Current results on mean nearest-neighbour distance, density and net spin moment per atom for crystals of two elements

Below are the mean nearest-neighbour distance, density and net spin moment per atom for 9 crystals of two elements. I obtained every value from PBE calculations run in ABINIT 10.8.3.

| crystal | mean nearest-neighbour distance (Å) | density (g/cm³) | net moment per atom (μB) |
|---|---|---|---|
| TiAu (Pmma) | 2.84 | 11.87 | 0.5 |
| HfCo (CsCl type) | 2.73 | 12.59 | 0.0 |
| MnZn (CsCl type) | 2.59 | 7.46 | 1.4 |
| Co3Ir (Pmm2) | 2.53 | 12.82 | 1.3 |
| CoCu (NiAs type) | 2.49 | 8.89 | 0.8 |
| AlCo (NiAs type) | 2.49 | 5.78 | 0.3 |
| LuNi5 (P6/mmm) | 2.48 | 9.70 | 0.3 |
| AlCo (WC type) | 2.47 | 5.81 | 0.3 |
| FeO (rock salt) | 2.15 | 5.97 | 2.0 |

Of the crystals in the table, FeO has the largest net spin moment per atom (2.0 μB) and HfCo the smallest net spin moment per atom (0.0 μB). I looked for a trend between mean nearest-neighbour distance and net spin moment per atom but found none that is clear in these data. Compared with measurement, PBE usually gives slightly larger volumes and hence slightly lower densities.